Calculations with r2SCAN+SOC in VASP 6.6.1 supplied the minimum direct gaps shown here for 6 crystals that contain germanium. All crystal structures had been relaxed with PBEsol before these calculations. Values of mean atomic mass follow from the formula alone.

| crystal | minimum direct gap (eV) | mean atomic mass (u) |
|---|---|---|
| Si5GeN8 (F-43m) | 4.11 | 23 |
| GeO2 (I-42d) | 4.71 | 35 |
| GeO2 (I4_1/amd) | 3.62 | 35 |
| TiGe (zinc blende) | 0.37 | 60 |
| SiGe5 (P3m1) | 0.60 | 65 |
| Hf5GeN8 (F-43m) | 1.18 | 77 |

At 4.71 eV, the minimum direct gap of GeO2 (I-42d) is the largest listed. TiGe sits at the other end with 0.37 eV. Crystals with a higher mean atomic mass mostly have a smaller minimum direct gap, though there are exceptions. Consider Hf5GeN8 and TiGe. Although the mean atomic mass of Hf5GeN8 is higher (77 u against 60 u), its minimum direct gap is larger: 1.18 eV against 0.37 eV.